Films with (100) faces: calculated electron affinity, minimum direct gap and ionisation energy

The values in this table were calculated, not taken from elsewhere: electron affinity, minimum direct gap and ionisation energy for 15 films with (100) faces, from revPBE runs in GPAW. Before these runs, the structures had already been relaxed with PBE.

```
crystal,crystal structure,film,electron affinity (eV),minimum direct gap (eV),ionisation energy (eV)
YClO(100),P4/nmm,9.8 Å,1.57,4.62,5.8
ZrO2(100),P4_2/nmc,7.2 Å,2.31,3.60,5.9
Al2O3(100),C2/m,17.4 Å,2.37,4.53,6.7
HfO2(100),Pca2_1,10.5 Å,2.64,4.24,6.9
Li3AgBrCl3(100),I4mm,12.9 Å,2.97,3.41,5.7
Ga4SbAsP2(100),–,"8 Å, Sb at the surface",3.63,1.77,5.1
Ga2AsP(100),–,"8 Å, As at the surface",3.65,1.86,5.3
Pb5Te2Se3(100),C2/m,19.4 Å,3.74,0.62,4.4
Ga4AsP2N(100),–,"8 Å, N at the surface",3.89,1.41,5.3
Al4Ga2Sb3As3(100),–,"8 Å, Sb at the surface",3.93,0.96,4.6
GaPSe4(100),I-4,12.0 Å,4.09,1.42,5.4
Al4Ga2As3P3(100),–,"8 Å, P at the surface",4.09,1.62,5.4
Hg5Te3Se2(100),C2,15.4 Å,4.75,0.52,5.2
TiO2(100),Pbcn,6.9 Å,5.11,2.57,7.7
GeO2(100),rutile,20.1 Å,6.54,1.54,8.1
```

The lowest ionisation energy belonged to Pb5Te2Se3(100) (4.4 eV) and the highest ionisation energy to GeO2(100) (8.1 eV). Crystals with a higher ionisation energy mostly had a larger minimum direct gap as well. This did not hold for GeO2(100) compared with YClO(100). With a higher ionisation energy of 8.1 eV against 5.8 eV, GeO2(100) still had a smaller minimum direct gap, 1.54 eV against 4.62 eV.